Below are the density, volume per atom and band gap of 9 crystals of space group Ia-3. They come from PBEsol calculations in Quantum ESPRESSO. Band gaps calculated with PBEsol tend to be too small.

| crystal | density (g/cm³) | volume per atom (Å³) | band gap (eV) |
|---|---|---|---|
| Sn | 6.3 | 31.44 | 0.00 |
| Si | 2.6 | 17.95 | 0.00 |
| Ge | 5.8 | 20.87 | 0.00 |
| V2O3 | 5.0 | 10.01 | 0.00 |
| Mn2O3 | 5.1 | 10.33 | 0.00 |
| La2O3 | 6.0 | 17.99 | 3.44 |
| Sc2O3 | 3.9 | 11.72 | 3.87 |
| Y2O3 | 5.1 | 14.66 | 4.13 |
| Al2O3 | 3.8 | 8.86 | 5.30 |

For volume per atom, Sn stands at the top with 31.44 Å³. Al2O3 stands at the bottom with 8.86 Å³. In most cases, a larger volume per atom goes with a higher density.

Compare Si with V2O3. The volume per atom of Si is larger, at 17.95 Å³ against 10.01 Å³. But its density is lower, at 2.6 g/cm³ against 5.0 g/cm³. The density follows from two quantities: the mean atomic mass and the volume per atom. Their ratio, in u per Å³, times 1.6605 gives the density in g/cm³. In the series Sc2O3 11.72 Å³, Y2O3 14.66 Å³, La2O3 17.99 Å³, one element moves down its group. The volume per atom rises at each step. The 6 crystals that contain oxygen have a mean volume per atom of 12.26 Å³. The others have a mean of 23.42 Å³. With similar volumes per atom of 17.95 Å³ and 17.99 Å³, Si and La2O3 still differ in density, at 2.6 g/cm³ and 6.0 g/cm³.